# Longitudinal speed of sound and heat capacity at 300 K for a set of crystals that contain ruthenium

For 13 crystals that contain ruthenium we computed the longitudinal speed of sound and heat capacity at 300 K at the PBEsol level in VASP 6.6.1. The results are given in the following table.

\begin{tabular}{lrrr}
\hline
crystal & structure & longitudinal speed of sound (km/s) & isobaric heat capacity at 300 K (J/(K·mol of atoms)) \\
\hline
LuRu & CsCl type & 4.130 & 25.18 \\
TaNb3Ru4Sb4 & P-43m & 5.400 & 23.51 \\
Pd3Ru & Cu3Au type & 5.486 & 25.26 \\
RuWSi & half-Heusler & 5.755 & 22.52 \\
AgRu3 & P4/mmm & 5.795 & 25.18 \\
Al2RuOs & P4/mmm & 6.090 & 22.94 \\
TiRu6W & P4/mmm & 6.299 & 24.87 \\
TiRu6Mo & P4/mmm & 6.602 & 24.88 \\
NbAlRu2 & P4/mmm & 6.645 & 23.15 \\
RuAsS & P2\_1/c & 6.681 & 21.80 \\
AlRu & CsCl type & 6.822 & 22.92 \\
RuP4 & P2\_1/c & 7.921 & 20.27 \\
RuSiO4 & I4\_1md & 9.124 & 16.36 \\
\hline
\end{tabular}

Crystals with a higher longitudinal speed of sound tend to have a lower heat capacity at 300 K, though not in every case. The trend does not hold for TiRu6Mo and RuWSi. The longitudinal speed of sound is 6.602 km/s for TiRu6Mo and 5.755 km/s for RuWSi, while the heat capacity at 300 K is 24.88 J/(K·mol of atoms) for TiRu6Mo, which is higher than the 22.52 J/(K·mol of atoms) of RuWSi. Of all the crystals listed, RuSiO4 has the highest longitudinal speed of sound at 9.124 km/s, while LuRu has the lowest at 4.130 km/s.